We calculated the band gaps of 11 crystals that contain fluorine with LDA, using GPAW 26.7.0, and collected the results in the table below. Before the calculations, each structure was relaxed with PBE. The mean atomic mass is not a calculated result. It follows from the formula.

```
crystal     structure  mean atomic mass (u)  band gap (eV)
Ba2Ti2N3F3         Cm                    47          0.000
TiTl2AgF6       Fm-3m                    68          0.000
Sb3O7F           Cmmm                    45          0.000
Ba2Hf2N3F3       P4mm                    73          0.000
Cs2MnTlF6       Fm-3m                    64          0.000
LiAgF2         Pmn2_1                    38          1.028
SnF2         P4_12_12                    52          3.121
SrPbF4           R-3m                    62          4.361
Ca2MgF6         P-3m1                    24          6.053
CaLiGaF6        P-31c                    26          6.074
RbAlF4         P4/mbm                    31          6.360
```

Where the mean atomic mass is higher, the band gap is usually smaller. SrPbF4 and Sb3O7F are an exception. SrPbF4 has a higher mean atomic mass than Sb3O7F (62 u and 45 u), but a larger band gap (4.361 eV and 0.000 eV).